Calculated mean nearest-neighbour distance, Fermi velocity and formation energy for crystals that contain ruthenium

The table below lists the mean nearest-neighbour distance, Fermi velocity and formation energy of 9 crystals that contain ruthenium, all calculated with LAK in VASP 6.6.1.

| crystal | structure | mean nearest-neighbour distance (Å) | mean Fermi velocity (×10⁵ m/s) | formation energy (eV/atom) |
|---|---|---|---|---|
| TiRu | CsCl type | 2.694 | 7.08 | -0.8905 |
| AlRu | CsCl type | 2.601 | 5.70 | -0.7484 |
| Al2NiRu | P4/mmm | 2.560 | 5.57 | -0.7349 |
| CoIrRuW | Pmmm | 2.661 | 5.16 | -0.0269 |
| NbPtRu2 | P4/mmm | 2.781 | 4.85 | -0.4630 |
| Ta3Ru | Fm-3m | 2.827 | 4.64 | -0.2303 |
| TaNbRu2 | P4/mmm | 2.747 | 3.93 | -0.3866 |
| VRu | CsCl type | 2.617 | 3.15 | -0.3300 |
| NiPt2Ru | P4/mmm | 2.714 | 3.13 | 0.0635 |

TiRu gave the highest Fermi velocity of all the crystals listed (7.08 ×10⁵ m/s), and NiPt2Ru gave the lowest Fermi velocity (3.13 ×10⁵ m/s). On the whole, the formation energy was lower where the Fermi velocity was higher, although the tendency was not strict. Comparing CoIrRuW with TaNbRu2 went against the tendency: the Fermi velocity of CoIrRuW was higher (5.16 ×10⁵ m/s against 3.93 ×10⁵ m/s), yet its formation energy was higher (-0.0269 eV/atom against -0.3866 eV/atom). A nearly equal Fermi velocity did not mean a similar formation energy: VRu (3.15 ×10⁵ m/s) and NiPt2Ru (3.13 ×10⁵ m/s) gave a formation energy of -0.3300 eV/atom and 0.0635 eV/atom, respectively.